**Crystals of space group Pmc2_1 that contain arsenic: lattice parameter b and band gap**

For 8 crystals of space group Pmc2_1 that contain arsenic we computed the lattice parameter b and band gap at the r2SCAN level in the unnamed code. The results are given in the following table.

| crystal | b (Å) | band gap (eV) |
|---|---|---|
| Li2MnFeAs2O8 | 4.88 | 0.698 |
| VCrAs2 | 6.15 | 0.000 |
| GaInAsN | 6.54 | 0.000 |
| GaInAsP | 7.08 | 0.961 |
| AlInAs2 | 7.19 | 1.231 |
| Ga2SbAs | 7.20 | 0.304 |
| GaInAs2 | 7.21 | 0.356 |
| GaInSbAs | 7.49 | 0.000 |

A good pair to compare is AlInAs2 and Ga2SbAs. Their lattice parameters b are close, at 7.19 Å and 7.20 Å, while their band gaps are well apart, at 1.231 eV and 0.304 eV. For this set of crystals, knowing the lattice parameter b tells us little about the band gap.